### Results of a calculation of maximum zone-centre phonon frequency without LO shift, minimum optical phonon frequency and minimum direct gap for crystals that contain boron

In a series of GPAW calculations with PBE, the maximum zone-centre phonon frequency without LO shift, minimum optical phonon frequency and minimum direct gap were determined for 8 crystals that contain boron, and the table summarizes the outcome.

```
crystal         max. phonon at Γ, no LO shift (cm⁻¹)  min. optical phonon at Γ (cm⁻¹)  minimum direct gap (eV)
BaBIF4 (F-43m)                                988.62                               28                    4.988
Ga2BP3 (P3m1)                                 708.18                               74                    0.737
GaB2As3 (Imm2)                                626.64                               95                    0.770
B2SbAs (P3m1)                                 650.66                              108                    1.008
InBP2 (P-4m2)                                 630.03                              115                    0.493
LiBS2 (R3m)                                   928.43                              126                    1.096
AlBPN (P3m1)                                  830.18                              184                    1.309
BN (wurtzite)                                1111.90                              473                    8.241
```

The maximum zone-centre phonon frequency without LO shift and the minimum direct gap broadly rise together: crystals whose maximum zone-centre phonon frequency without LO shift is higher usually also have a larger minimum direct gap. Not all crystals follow the trend, as Ga2BP3 and GaB2As3 show. The maximum zone-centre phonon frequency without LO shift is higher for Ga2BP3 (708.18 cm⁻¹ versus 626.64 cm⁻¹), but the minimum direct gap of Ga2BP3, 0.737 eV, is smaller than that of GaB2As3, 0.770 eV. Of all the crystals listed, BN shows the largest minimum direct gap (8.241 eV) and InBP2 the smallest (0.493 eV).